### Bismuth-doped crystals that contain sulfur: change in volume per atom, substitution energy and density of states near the Fermi level

Below are calculated values of change in volume per atom, substitution energy and density of states near the Fermi level for 13 bismuth-doped crystals that contain sulfur. The calculations used PBE+D3(BJ) in GPAW 26.7.0.

| crystal | crystal structure | defect | change in volume (%) | substitution energy (eV) | DOS within 0.4 eV of the Fermi level (states/eV per atom) |
|---|---|---|---|---|---|
| TiPtTe3S | Pm | Bi-doped, cell of 24 atoms | 0.206 | 0.24 | 0.29 |
| VWTe2S2 | P3m1 | Bi-doped, cell of 24 atoms | 0.528 | 0.82 | 0.37 |
| ZrPdWS6 | Cm | Bi-doped, cell of 27 atoms | 1.595 | 1.06 | 0.24 |
| TiSnSe2S2 | P3m1 | Bi-doped, cell of 24 atoms | 1.370 | 1.37 | 0.26 |
| TaNbSe3S | P3m1 | Bi-doped, cell of 36 atoms | 0.316 | 1.51 | 0.63 |
| TiNbSn2S8 | P3m1 | Bi-doped, cell of 36 atoms | 1.199 | 1.58 | 0.31 |
| ZrMoS4 | P-6m2 | Bi-doped, cell of 24 atoms | 1.236 | 1.72 | 0.37 |
| TaMoSe2S2 | P3m1 | Bi-doped, cell of 24 atoms | 1.057 | 1.82 | 0.49 |
| HfTiSe2S2 | Pm | Bi-doped, cell of 24 atoms | 1.222 | 2.08 | 0.41 |
| Ta2CS2 | R-3m | Bi-doped, cell of 35 atoms | 3.195 | 2.11 | 0.27 |
| NbTeS | P-6m2 | Bi-doped, cell of 24 atoms | 4.471 | 2.52 | 0.80 |
| TaWSe2S2 | P3m1 | Bi-doped, cell of 36 atoms | 2.542 | 4.58 | 0.32 |
| TaMoS4 | P-6m2 | Bi-doped, cell of 24 atoms | 5.222 | 5.24 | 0.48 |

The change in volume per atom and the substitution energy tend to rise together. Some crystals do not follow this. Bi-doped ZrPdWS6 and Bi-doped TaMoSe2S2 do not fit the tendency. The change in volume per atom is 1.595 % for Bi-doped ZrPdWS6 and 1.057 % for Bi-doped TaMoSe2S2. The substitution energy is 1.06 eV for Bi-doped ZrPdWS6 and 1.82 eV for Bi-doped TaMoSe2S2, so the substitution energy of Bi-doped ZrPdWS6 is lower. Of all entries, Bi-doped TaMoS4 shows the highest substitution energy (5.24 eV). The lowest substitution energy belongs to Bi-doped TiPtTe3S (0.24 eV). Each defect is neutral. The pure elements serve as the source and sink of atoms in the energies.